The following table gathers 11 crystals of space group R3. For each of them, the lattice parameter a, elastic constant C44, minimum optical phonon frequency and maximum zone-centre phonon frequency without LO shift were obtained by calculation with rigid-ion Morse in LAMMPS 22 Jul 2025.

| crystal | a (Å) | C44 (GPa) | min. optical phonon at Γ (cm⁻¹) | max. phonon at Γ, no LO shift (cm⁻¹) |
|---|---|---|---|---|
| Mg2ZrSiO6 | 5.1363 | 52.2 | 196.7 | 839 |
| Mg2TiSnO6 | 5.1936 | 54.8 | 190.3 | 772 |
| MgTi2NiO6 | 5.0854 | 58.7 | 180.6 | 799 |
| MgZnSi2O6 | 4.8082 | 63.7 | 172.6 | 920 |
| MgTi2CoO6 | 5.0974 | 51.9 | 166.5 | 793 |
| ZrTiMn2O6 | 5.3244 | 51.1 | 162.9 | 783 |
| Ti2CoNiO6 | 5.0869 | 53.9 | 153.2 | 796 |
| Ti2ZnNiO6 | 5.0722 | 53.9 | 149.8 | 800 |
| MgZnSn2O6 | 5.2659 | 47.2 | 142.6 | 753 |
| MnZnSn2O6 | 5.3123 | 44.2 | 132.6 | 744 |
| Zr2FeCuO6 | 5.3011 | 63.6 | 78.6 | 826 |

A higher maximum zone-centre phonon frequency without LO shift mostly goes together with a higher elastic constant C44 in this table, although some crystals depart from this. One departure from the rule is found in Mg2ZrSiO6, whose maximum zone-centre phonon frequency without LO shift of 839 cm⁻¹ is higher than the 772 cm⁻¹ of Mg2TiSnO6, while its elastic constant C44 of 52.2 GPa is lower than the 54.8 GPa of Mg2TiSnO6.

The 3 crystals that contain tin have a mean maximum zone-centre phonon frequency without LO shift of 756 cm⁻¹, the others one of 820 cm⁻¹. Of all the crystals in the table, MgZnSi2O6 has the highest maximum zone-centre phonon frequency without LO shift, 920 cm⁻¹, and MnZnSn2O6 the lowest, 744 cm⁻¹.